Density, mean nearest-neighbour distance and maximum atomic spin moment for a set of crystals that contain iron

The entries in the table are the density, mean nearest-neighbour distance and maximum atomic spin moment of 6 crystals that contain iron, computed with PBE in Quantum ESPRESSO. Unlike the other columns, the mean atomic mass needs no calculation. It is fixed by the formula alone.

| crystal | structure | density (g/cm³) | mean nearest-neighbour distance (Å) | mean atomic mass (u) | max. spin moment of an atom (μB) |
|---|---|---|---|---|---|
| SrCaTiFeO6 | F-43m | 4.8 | 2.0506 | 32.74 | 1.57 |
| Fe2CoNi | Pmm2 | 8.3 | 2.4905 | 57.33 | 2.67 |
| Li2FeTe2 | P-4m2 | 4.2 | 2.7297 | 64.98 | 3.33 |
| Fe5Mo3 | Im-3m | 9.0 | 2.5705 | 70.88 | 2.48 |
| FeCoNi5Pt | P4/mmm | 10.7 | 2.5123 | 75.42 | 2.91 |
| FeNi2Ir | Pmm2 | 12.5 | 2.5337 | 91.36 | 2.93 |

On the whole, the maximum atomic spin moment is larger where the mean nearest-neighbour distance is larger. The trend does not hold for Fe5Mo3 and FeCoNi5Pt. With 2.5705 Å, Fe5Mo3 has the larger mean nearest-neighbour distance (against 2.5123 Å for FeCoNi5Pt), but its maximum atomic spin moment is smaller: 2.48 μB against 2.91 μB. The largest maximum atomic spin moment in the table belongs to Li2FeTe2 (3.33 μB), the smallest to SrCaTiFeO6 (1.57 μB). Because PBE usually gives slightly larger volumes than measured, the densities obtained with it are slightly too low.